Crystals of space group P6_3/mcm: lattice parameter c, density, Young's modulus and minimum optical phonon frequency

The table below lists lattice parameter c, density, Young's modulus and minimum optical phonon frequency for 6 crystals of space group P6_3/mcm, all calculated at the PET-MAD-S 1.6 level with UPET.

| crystal | c (Å) | density (g/cm³) | Young's modulus (GPa) | min. optical phonon at Γ (cm⁻¹) |
|---|---|---|---|---|
| CuAu2Sn3 | 5.45 | 10.4 | 42.7 | 30 |
| Zr5Bi4 | 6.11 | 10.0 | 104.1 | 45 |
| Zr5As4 | 5.80 | 7.3 | 157.9 | 93 |
| Ti3Nb2Al3 | 5.27 | 4.9 | 144.2 | 53 |
| Y5Si3Ge | 6.45 | 4.7 | 103.3 | 64 |
| Li2AgF3 | 5.31 | 4.6 | 49.3 | 45 |

At 93 cm⁻¹, the minimum optical phonon frequency of Zr5As4 is the highest in the set, while CuAu2Sn3 comes lowest with 30 cm⁻¹. Looking across the table, Young's modulus and minimum optical phonon frequency tend to rise together, although the trend is not strict. Against this trend, Zr5Bi4 has a higher Young's modulus than Y5Si3Ge (104.1 GPa and 103.3 GPa), but its minimum optical phonon frequency of 45 cm⁻¹ is lower than the 64 cm⁻¹ of Y5Si3Ge.